Calculated here with optB88-vdW in CP2K: electron affinity and band gap of 7 films with (010) faces, one row per crystal. No relaxation was part of these runs. The structures had already been relaxed with r2SCAN.

| crystal | crystal structure | film | electron affinity (eV) | band gap (eV) |
|---|---|---|---|---|
| Zn3SeS2(010) | Imm2 | 17.3 Å | 4.121 | 1.83 |
| YScInN3(010) | Imm2 | 4.7 Å | 2.705 | 1.40 |
| Sr3P4(010) | Fdd2 | 4.3 Å | 2.107 | 1.33 |
| Ga4InP5(010) | Cm | 7.8 Å | 4.244 | 1.31 |
| Ge2SiN4(010) | P2_1/m | 7.6 Å | 5.040 | 1.01 |
| Al4GaAs5(010) | Cm | 6.0 Å | 5.036 | 0.48 |
| AlGa3As2P2(010) | Cm | 5.9 Å | 5.053 | 0.47 |

Zn3SeS2(010) has the largest band gap of the set, 1.83 eV, while the smallest band gap is that of AlGa3As2P2(010), 0.47 eV. On the whole, electron affinity and band gap move in opposite directions. Where the electron affinity is larger, the band gap is mostly smaller. An exception is Zn3SeS2(010) against Sr3P4(010). Its electron affinity is larger (4.121 eV against 2.107 eV), yet its band gap is larger (1.83 eV against 1.33 eV). Mean band gap: 0.75 eV for the 3 crystals that contain gallium, 1.39 eV for all others.